The table below lists the density of states near the Fermi level, product of resistivity and mean free path and lattice parameter a of 6 crystals of space group Amm2 that contain molybdenum. All values were calculated with PBEsol in the unnamed plane-wave code. A word of caution: whether all of these crystals can be made is not something these calculations show. Some of them have never left the paper.

\begin{tabular}{lrrr}
\hline
crystal & DOS within 0.2 eV of the Fermi level (states/eV per atom) & resistivity × mean free path (×10⁻¹⁶ Ω m²) & a (Å) \\
\hline
Mo2Si3Ge & 0.097 & 53.4 & 4.5506 \\
TiAl4Mo & 0.650 & 14.5 & 3.9301 \\
WMoSi2Ge2 & 0.138 & 51.4 & 4.5953 \\
Ta2MoCN2 & 0.177 & 21.8 & 2.8752 \\
ZrW2MoN2 & 0.611 & 19.2 & 2.9714 \\
Hf2TiMoN2 & 0.539 & 14.8 & 3.1285 \\
\hline
\end{tabular}

Crystals with a larger product of resistivity and mean free path tend to have a lower density of states near the Fermi level, though the trend has exceptions. ZrW2MoN2 runs against this trend. Its product of resistivity and mean free path is larger than that of Hf2TiMoN2 (19.2 ×10⁻¹⁶ Ω m² against 14.8 ×10⁻¹⁶ Ω m²), yet its density of states near the Fermi level is higher (0.611 states/eV per atom against 0.539 states/eV per atom).